The table below gives calculated values of the mean nearest-neighbour distance and energy above the bulk for 8 single layers that contain sulfur. All calculations used PET-MAD-S 1.6+D3(BJ) as implemented in UPET.

```
crystal     mean nearest-neighbour distance (Å)  energy above the bulk (J/m²)
NbS2Cl2                                    2.33                         0.286
HfPt2S6                                    2.41                         0.421
W2SnSe2S4                                  2.46                         0.399
Ga2In4Se5S                                 2.52                         0.298
Hf3Se2S4                                   2.56                         0.336
In3TeSeS                                   2.62                         0.280
Sn4Te3SeS4                                 2.70                         0.318
Bi4Te2Se3S                                 2.92                         0.329
```

At 2.92 Å, the mean nearest-neighbour distance of Bi4Te2Se3S is the largest in the table. That of NbS2Cl2, 2.33 Å, is the smallest. Within this set, the mean nearest-neighbour distance shows no evident dependence on the energy above the bulk.